For 12 crystals that contain oxygen, this entry gives longitudinal speed of sound, mean nearest-neighbour distance and formation energy as obtained from SevenNet-0 calculations in SevenNet 0.13.0.

| crystal | longitudinal speed of sound (km/s) | mean nearest-neighbour distance (Å) | formation energy (eV/atom) |
|---|---|---|---|
| TiGe2O6 (C2) | 3.6 | 1.76 | -2.1318 |
| Cd5S4O (I-4m2) | 4.0 | 2.48 | -0.6851 |
| Na2CuGe2O6 (P2_1/c) | 4.1 | 1.87 | -1.5634 |
| AlAu2PbO4 (P-6m2) | 4.2 | 2.08 | -1.1034 |
| Si4GeSnO12 (C2) | 4.7 | 1.66 | -2.3820 |
| NaHO (Pbcm) | 5.5 | 1.44 | -1.3501 |
| La2LuAlO6 (C2/m) | 5.6 | 2.06 | -3.4262 |
| Mg4HfTiO8 (P222_1) | 6.9 | 1.99 | -2.9996 |
| Al2SnO5 (Cmcm) | 7.4 | 1.90 | -2.4681 |
| Sc2AlInO6 (P-6m2) | 7.6 | 2.02 | -2.8522 |
| Al4SnO8 (C2/m) | 7.8 | 1.84 | -2.7120 |
| ScNbO4 (Cmmm) | 7.8 | 2.03 | -3.0020 |

Crystals with a higher longitudinal speed of sound tend to have a lower formation energy. Al4SnO8 runs against this tendency: its longitudinal speed of sound of 7.8 km/s is higher than that of La2LuAlO6 (5.6 km/s), yet its formation energy, -2.7120 eV/atom, is higher than the -3.4262 eV/atom of La2LuAlO6. A further exception is AlAu2PbO4: its longitudinal speed of sound of 4.2 km/s is higher than the 3.6 km/s of TiGe2O6, yet its formation energy of -1.1034 eV/atom is higher than that of TiGe2O6 (-2.1318 eV/atom). NaHO and La2LuAlO6 have nearly the same longitudinal speed of sound, 5.5 km/s and 5.6 km/s, but clearly different formation energies, -1.3501 eV/atom and -3.4262 eV/atom. Averaged over the 3 crystals that contain germanium, the longitudinal speed of sound is 4.1 km/s, against 6.3 km/s for the rest.